**Calculated change in volume per atom, distance to the site's neighbours and density of states near the Fermi level for arsenic-doped crystals**

Entries: 9 arsenic-doped crystals. Columns: change in volume per atom, distance to the site's neighbours and density of states near the Fermi level, as calculated with PBEsol in VASP.

\begin{tabular}{lrrrrr}
\hline
crystal & crystal structure & defect & change in volume (\%) & mean distance to neighbours (Å) & DOS within 0.4 eV of the Fermi level (states/eV per atom) \\
\hline
Si4GeSn3 & P-43m & As-doped, cell of 32 atoms & 0.49 & 2.492 & 0.2 \\
ZrN & rock salt & As-doped, cell of 32 atoms & 4.24 & 2.485 & 0.3 \\
Nb2PC & P6\_3/mmc & As-doped, cell of 32 atoms & 0.66 & 2.613 & 0.3 \\
TiSb2 & I4/mcm & As-doped, cell of 24 atoms & -1.30 & 2.805 & 0.4 \\
Pd2Si & antifluorite & As-doped, cell of 24 atoms & 1.24 & 2.505 & 0.5 \\
BaSi2 & P6/mmm & As-doped, cell of 36 atoms & 1.79 & 2.538 & 0.5 \\
HfCo2Si2 & I4/mmm & As-doped, cell of 25 atoms & 0.68 & 2.283 & 0.6 \\
Ti4AlSi3 & I4/mmm & As-doped, cell of 32 atoms & 0.63 & 2.762 & 0.6 \\
RuO2 & P4\_2/mnm & As-doped, cell of 24 atoms & 5.42 & 2.245 & 0.6 \\
\hline
\end{tabular}

Crystals with a larger distance to the site's neighbours mostly have a smaller change in volume per atom. Not every pair follows this. For As-doped Nb2PC the distance to the site's neighbours is 2.613 Å, for As-doped Si4GeSn3 it is 2.492 Å, yet the change in volume per atom of As-doped Nb2PC, at 0.66 %, is larger than the 0.49 % of As-doped Si4GeSn3. For As-doped Si4GeSn3 and As-doped ZrN the distance to the site's neighbours is close, 2.492 Å against 2.485 Å, while the change in volume per atom clearly differs, 0.49 % against 4.24 %.